# Density of states near the Fermi level and net spin moment per atom for a set of crystals that contain iridium

Listed below are the calculated density of states near the Fermi level and net spin moment per atom of 8 crystals that contain iridium. The calculations were done with SCAN in VASP. The geometries entering these calculations come from a prior relaxation with PBEsol.

| crystal | structure | DOS within 0.2 eV of the Fermi level (states/eV per atom) | net moment per atom (μB) |
|---|---|---|---|
| Ir2Pb2O5 | P4/mmm | 0.466 | 0.2 |
| Fe2NiIr | P2/m | 0.874 | 1.6 |
| NdIr3B2 | P6/mmm | 0.135 | 0.6 |
| Co3Ir | Cu3Au type | 0.784 | 1.6 |
| CoIr | P-3m1 | 0.919 | 1.0 |
| VCo2Ir2Ge | P-6m2 | 0.751 | 0.6 |
| Sr2IrS2O2 | I4/mmm | 0.437 | 0.1 |
| Al2CoIr | P4/mmm | 0.216 | 0.1 |

In most cases, a larger net spin moment per atom goes together with a higher density of states near the Fermi level. A comparison of NdIr3B2 with Sr2IrS2O2 runs against this tendency: NdIr3B2 has a larger net spin moment per atom (0.6 μB against 0.1 μB), and yet its density of states near the Fermi level, 0.135 states/eV per atom, is lower than the 0.437 states/eV per atom of Sr2IrS2O2.